### Selected crystals of space group P4/mmm and their calculated formation energy and Debye temperature

For 8 crystals of space group P4/mmm, the formation energy and Debye temperature given here were obtained from calculations with LDA, performed in GPAW.

```
crystal    formation energy (eV/atom)  elastic Debye temperature (K)
TiTaC2                        -0.8707                            732
CsMg4As2P                     -0.6906                            293
ZrVC2                         -0.5179                            809
Al2NiCu                       -0.4744                            502
NbRh                          -0.4379                            398
VGa                           -0.2185                            410
Hg2Pd                         -0.2119                            180
Hg2Ir                          0.1492                            229
```

The table shows a tendency for the Debye temperature to decrease as the formation energy increases, such that crystals with a higher formation energy mostly have a lower Debye temperature. Al2NiCu and CsMg4As2P do not follow the tendency. The formation energy is -0.4744 eV/atom for Al2NiCu and -0.6906 eV/atom for CsMg4As2P, so higher for Al2NiCu, while the Debye temperature of Al2NiCu (502 K) is higher than that of CsMg4As2P (293 K). Of all the entries, Hg2Ir shows the highest formation energy (0.1492 eV/atom), while TiTaC2 shows the lowest formation energy (-0.8707 eV/atom).